Gap between filled and empty levels, maximum atomic spin moment and defect formation energy for a set of point defects in crystals that contain chlorine

The table lists the gap between filled and empty levels, maximum atomic spin moment and defect formation energy of 8 point defects in crystals that contain chlorine, calculated with PBE in SIESTA 5.4.2.

```json
[
  {"crystal": "Rb2TeCl6", "crystal structure": "Fm-3m", "defect": "Cl vacancy, cell of 35 atoms", "gap between filled and empty levels (eV)": 0.564, "max. spin moment of an atom (μB)": 0.54, "defect formation energy (eV)": 1.9},
  {"crystal": "Au2BrCl", "crystal structure": "I4_1md", "defect": "Cl vacancy, −2.4% biaxial strain in the (001) plane, cell of 31 atoms", "gap between filled and empty levels (eV)": 0.061, "max. spin moment of an atom (μB)": 0.18, "defect formation energy (eV)": 2.0},
  {"crystal": "Cs2CrAgCl6", "crystal structure": "P-3m1", "defect": "Cl vacancy, cell of 29 atoms", "gap between filled and empty levels (eV)": 0.463, "max. spin moment of an atom (μB)": 3.68, "defect formation energy (eV)": 2.3},
  {"crystal": "K3Mn2Cl7", "crystal structure": "I4/mmm", "defect": "Cl vacancy (site 3 of 3), cell of 23 atoms", "gap between filled and empty levels (eV)": 0.000, "max. spin moment of an atom (μB)": 4.38, "defect formation energy (eV)": 3.7},
  {"crystal": "KLaCl4", "crystal structure": "R-3m", "defect": "Cl vacancy (10-fold site), cell of 23 atoms", "gap between filled and empty levels (eV)": 0.257, "max. spin moment of an atom (μB)": 0.22, "defect formation energy (eV)": 3.9},
  {"crystal": "KNaCl2", "crystal structure": "R-3m", "defect": "Na vacancy, cell of 27 atoms", "gap between filled and empty levels (eV)": 0.000, "max. spin moment of an atom (μB)": 0.12, "defect formation energy (eV)": 5.0},
  {"crystal": "Li2ReCl6", "crystal structure": "–", "defect": "Re vacancy, sheet, cell of 35 atoms", "gap between filled and empty levels (eV)": 0.000, "max. spin moment of an atom (μB)": 1.64, "defect formation energy (eV)": 6.0},
  {"crystal": "Cs2PtCl6", "crystal structure": "Fm-3m", "defect": "Cs vacancy, cell of 35 atoms", "gap between filled and empty levels (eV)": 0.000, "max. spin moment of an atom (μB)": 0.09, "defect formation energy (eV)": 6.0}
]
```

As a tendency, the defect formation energy is lower where the gap between filled and empty levels is larger. The tendency does not hold for the Cl vacancy in Cs2CrAgCl6 against the Cl vacancy in Au2BrCl. With a gap between filled and empty levels of 0.463 eV against 0.061 eV, the Cl vacancy in Cs2CrAgCl6 still has a defect formation energy of 2.3 eV, which is higher than the 2.0 eV of the Cl vacancy in Au2BrCl.